## Gallium-doped crystals: change in volume per atom, distance to the site's neighbours and maximum atomic spin moment

Using GPAW with PBE, the change in volume per atom, distance to the site's neighbours and maximum atomic spin moment of 6 gallium-doped crystals were calculated, and they are listed in the following table.

| crystal | crystal structure | defect | change in volume (%) | mean distance to neighbours (Å) | max. spin moment of an atom (μB) |
|---|---|---|---|---|---|
| GeSnSe4 | I-4 | Ga-doped, +1.5% biaxial strain in the (001) plane, cell of 30 atoms | −1.21 | 2.4596 | 0.1 |
| MgZnSe2 | P-4m2 | Ga-doped, cell of 32 atoms | 0.72 | 2.6185 | 0.2 |
| ZnS | zinc blende | Ga-doped, cell of 32 atoms | 1.62 | 2.4909 | 0.2 |
| Cs2PbCl6 | Fm-3m | Ga-doped, cell of 36 atoms | −1.60 | 2.3920 | 0.1 |
| MnZn | CsCl type | Ga-doped, cell of 32 atoms | 0.27 | 2.6165 | 3.3 |
| V3Al | Pm-3n | Ga-doped, cell of 32 atoms | −0.14 | 2.6965 | 0.3 |

Taking the 3 crystals that contain zinc separately, their mean maximum atomic spin moment is 1.2 μB, compared with 0.2 μB for the remaining crystals. Crystals with a larger maximum atomic spin moment mostly have a larger distance to the site's neighbours as well. Ga-doped MnZn and Ga-doped MgZnSe2 break the pattern. The maximum atomic spin moment is 3.3 μB for Ga-doped MnZn and 0.2 μB for Ga-doped MgZnSe2, yet the distance to the site's neighbours of Ga-doped MnZn, 2.6165 Å, is smaller than the 2.6185 Å of Ga-doped MgZnSe2.